The table lists the change in volume per atom, distance to the site's neighbours and gap between filled and empty levels of 8 mercury-doped crystals that contain sulfur, all calculated with r2SCAN in the unnamed plane-wave code.

```
crystal      crystal structure                      defect  change in volume (%)  mean distance to neighbours (Å)  gap between filled and empty levels (eV)
InS                       Pnnm  Hg-doped, cell of 32 atoms                 -2.86                            2.690                                     0.000
Cu3AsS4                 Pmn2_1  Hg-doped, cell of 32 atoms                  3.42                            2.559                                     0.000
InAg2BiS4               Pmn2_1  Hg-doped, cell of 32 atoms                  1.12                            2.574                                     0.000
ZnS                     P6_3mc  Hg-doped, cell of 32 atoms                  1.84                            2.508                                     2.362
CdAg2SnSeS3                 Cm  Hg-doped, cell of 32 atoms                  1.46                            2.614                                     0.000
Mg2ZnSe2S               Cmc2_1  Hg-doped, cell of 48 atoms                  1.14                            2.602                                     2.880
Mg3Zn3SeS5                P3m1  Hg-doped, cell of 36 atoms                  1.51                            2.603                                     1.975
Zn4SeS3                    R3m  Hg-doped, cell of 32 atoms                  1.81                            2.520                                     1.924
```

The distance to the site's neighbours ranges from 2.508 Å for Hg-doped ZnS to 2.690 Å for Hg-doped InS. Taken over the whole table, a smaller distance to the site's neighbours is mostly found together with a larger change in volume per atom. With a change in volume per atom of 1.46 %, Hg-doped CdAg2SnSeS3 exceeds Hg-doped InAg2BiS4 (1.12 %) in this respect, yet the distance to the site's neighbours of Hg-doped CdAg2SnSeS3, 2.614 Å, is larger than that of Hg-doped InAg2BiS4, 2.574 Å. The 4 crystals that contain zinc have a mean distance to the site's neighbours of 2.558 Å, the others one of 2.609 Å.